### Crystals of space group P4mm that contain oxygen compared by density and mean nearest-neighbour distance

Below are density and mean nearest-neighbour distance for 10 crystals of space group P4mm that contain oxygen. All values come from r2SCAN+D3(BJ) calculations run in the unnamed code.

```
crystal    density (g/cm³)  mean nearest-neighbour distance (Å)
ZnCu2SnO4              5.5                                 1.98
CuSnO2                 5.6                                 2.00
MgSnO2                 4.2                                 2.04
BaTiO3                 6.0                                 2.08
KNbO3                  4.7                                 2.09
CdCuSn2O4              6.8                                 2.10
CaCuSn2O4              5.8                                 2.10
Zn3Sn5O8               5.7                                 2.12
CdSnO2                 6.6                                 2.18
Cd3Sn5O8               6.3                                 2.21
```

In general, the mean nearest-neighbour distance increases with the density, though not in every case. ZnCu2SnO4 and MgSnO2 go against this. ZnCu2SnO4 has the higher density (5.5 g/cm³ against 4.2 g/cm³), yet its mean nearest-neighbour distance, 1.98 Å, is smaller than that of MgSnO2, 2.04 Å. CuSnO2 and KNbO3 also run against the trend. The density of CuSnO2 is higher (5.6 g/cm³ against 4.7 g/cm³), but the mean nearest-neighbour distance of CuSnO2, 2.00 Å, is smaller than the 2.09 Å found for KNbO3. At 2.21 Å, the mean nearest-neighbour distance of Cd3Sn5O8 is the largest in the table. At 1.98 Å, that of ZnCu2SnO4 is the smallest.